Below are the ionisation energy, mean nearest-neighbour distance and minimum direct gap of 17 films that contain sulfur. All values were calculated with LDA in GPAW.

```
crystal          crystal structure    film  ionisation energy (eV)  mean nearest-neighbour distance (Å)  minimum direct gap (eV)
GeS2(10-11)                 P3_221   8.0 Å                    6.41                                 2.19                     0.69
Hg2TeS(11-20)                  R3m   4.3 Å                    5.37                                 2.52                     1.24
Pb3SeS2(11-20)               P-3m1   4.2 Å                    4.98                                 2.69                     1.73
Na2S(110)             antifluorite  15.8 Å                    4.83                                 2.73                     2.33
AgGaS2(110)                  I-42d   7.9 Å                    6.13                                 2.29                     1.70
LiAgS(100)                    Cmcm   6.8 Å                    5.17                                 2.35                     2.22
NaAlSeS(11-20)                 R3m  12.6 Å                    5.07                                 2.46                     1.87
ZnS(10-10)                wurtzite  13.0 Å                    6.08                                 2.25                     2.24
La2S3(010)                    Pnma   6.1 Å                    5.18                                 2.76                     1.77
K2S(111)              antifluorite   8.3 Å                    3.50                                 3.11                     2.26
Ga2S3(100)                    Imm2   3.6 Å                    6.40                                 2.20                     2.72
MgZn2S3(010)                    Cm  17.2 Å                    6.12                                 2.29                     2.49
NaLuS2(11-20)                 R-3m   5.7 Å                    4.78                                 2.60                     1.64
Pb3TeSeS(11-20)               P3m1   8.6 Å                    4.89                                 2.79                     0.99
PdPtSe2S2(010)              P2_1/c   5.6 Å                    5.37                                 2.26                     0.38
Zn2SeS(11-20)                 P3m1   5.8 Å                    6.14                                 2.28                     2.38
ZnCd2SeS2(010)                  Cm   6.0 Å                    5.93                                 2.34                     1.71
```

The highest ionisation energy belongs to GeS2(10-11), at 6.41 eV, while K2S(111) has the lowest, at 3.50 eV. Crystals with a higher ionisation energy mostly have a smaller mean nearest-neighbour distance. La2S3(010) goes against this tendency: its ionisation energy is higher than that of NaLuS2(11-20) (5.18 eV against 4.78 eV), yet its mean nearest-neighbour distance is larger (2.76 Å against 2.60 Å).